### Calculated density of states near the Fermi level and work function of films that contain gold

The density of states near the Fermi level and work function of 9 films that contain gold are listed below. They were computed with GPAW 26.7.0, using PBE+D3(BJ). The crystal structures had been relaxed with PBEsol before these calculations.

\begin{tabular}{lrrrr}
\hline
crystal & crystal structure & film & DOS within 0.2 eV of the Fermi level (states/eV per atom) & work function (eV) \\
\hline
Cu2Au(001) & – & 11 Å, Au at the surface & 0.295 & 5.01 \\
Sr2AuC(001) & – & 10 Å, Au at the surface & 0.976 & 2.86 \\
AgAu2(010) & Immm & 4.1 Å & 0.314 & 4.92 \\
Sr4AuHgC2(001) & – & 10 Å, Hg at the surface & 1.080 & 2.83 \\
In2Au(111) & antifluorite & 15.1 Å & 0.406 & 4.03 \\
InAuSn(0001) & R-3m & 7.6 Å & 0.542 & 4.17 \\
InAu3(100) & Pmmn & 9.4 Å & 0.411 & 4.70 \\
Cu3AuSn4(10-10) & P-3m1 & 3.6 Å & 0.428 & 4.22 \\
Cu2AuSn(001) & Cmcm & 6.6 Å & 0.377 & 4.39 \\
\hline
\end{tabular}

The table shows an inverse link. A higher density of states near the Fermi level mostly comes with a smaller work function. Cu3AuSn4(10-10) does not fit the pattern when set beside In2Au(111). Its density of states near the Fermi level is higher (0.428 states/eV per atom against 0.406 states/eV per atom). Its work function is larger (4.22 eV against 4.03 eV). The density of states near the Fermi level of Sr4AuHgC2(001) is 1.080 states/eV per atom, the highest in the table. The density of states near the Fermi level of Cu2Au(001) is 0.295 states/eV per atom, the lowest. If only the 3 crystals that contain copper are counted, the mean density of states near the Fermi level is 0.367 states/eV per atom. The other crystals give a mean of 0.622 states/eV per atom.